**Crystals of space group Pmc2_1: calculated volume per atom and band gap**

Using the unnamed code with rVV10, I obtained volume per atom and band gap for 13 crystals of space group Pmc2_1. These are listed in the table.

```
crystal  volume per atom (Å³)  band gap (eV)
Ge2SeS                 23.603           1.10
Ge2TeS                 26.490           0.86
H4SeCN2                11.774           2.63
SnPbSeS                27.970           0.57
GePbSe2                27.431           0.64
GeSnSe2                26.931           0.65
Pb2TeSe                33.504           0.45
GeSnS2                 24.041           1.03
Sn2SeS                 27.514           0.70
AlInP2                 23.623           1.41
ZnSnSeS                27.494           0.00
Pb2SO                  25.116           0.78
GeSnSeS                25.557           0.55
```

In most cases a larger band gap goes along with a smaller volume per atom. This does not hold for Sn2SeS and GeSnSeS. Although Sn2SeS has the larger band gap (0.70 eV against 0.55 eV), its volume per atom of 27.514 Å³ is larger than that of GeSnSeS, 25.557 Å³. Some of these crystals exist only on paper, and calculations like these do not show whether they can all be made.